### Crystals of space group R-3: elastic constant C33 and lattice parameter a

Below are elastic constant C33 and lattice parameter a of 14 crystals of space group R-3. All values were calculated with rigid-ion Morse using LAMMPS.

| crystal | C33 (GPa) | a (Å) |
|---|---|---|
| BaSnO3 | 147 | 5.63 |
| Ba2Zr2Ti3O12 | 184 | 5.39 |
| ScAlO3 | 400 | 5.02 |
| Zn2SiSnO6 | 265 | 5.05 |
| Sc4ZrTi2O12 | 293 | 5.21 |
| Sc4Zr2TiO12 | 287 | 5.29 |
| Ba2Zr2Ge3O12 | 203 | 5.29 |
| Sc4Zr3O12 | 284 | 5.34 |
| ZnGeO3 | 317 | 4.94 |
| ZnSiO3 | 377 | 4.80 |
| Al2O3 | 362 | 4.79 |
| MgTiO3 | 268 | 5.10 |
| ZnSnO3 | 232 | 5.25 |
| ZrZnO3 | 215 | 5.35 |

The lattice parameter a ranges from 4.79 Å for Al2O3 to 5.63 Å for BaSnO3. A larger lattice parameter a tends to go with a lower elastic constant C33 in this set. The trend breaks for Sc4Zr2TiO12 and Zn2SiSnO6. Although the lattice parameter a of Sc4Zr2TiO12 is larger, at 5.29 Å against 5.05 Å, its elastic constant C33 of 287 GPa is higher than the 265 GPa of Zn2SiSnO6. The lattice parameter a barely differs between ScAlO3 (5.02 Å) and Zn2SiSnO6 (5.05 Å). The elastic constant C33 does: 400 GPa against 265 GPa. Down one group, with only one element changed, the lattice parameter a rises at each step: ZnSiO3 4.80 Å, ZnGeO3 4.94 Å, ZnSnO3 5.25 Å. Mean lattice parameter a: 5.44 Å for the 3 entries that contain barium, 5.10 Å for the rest.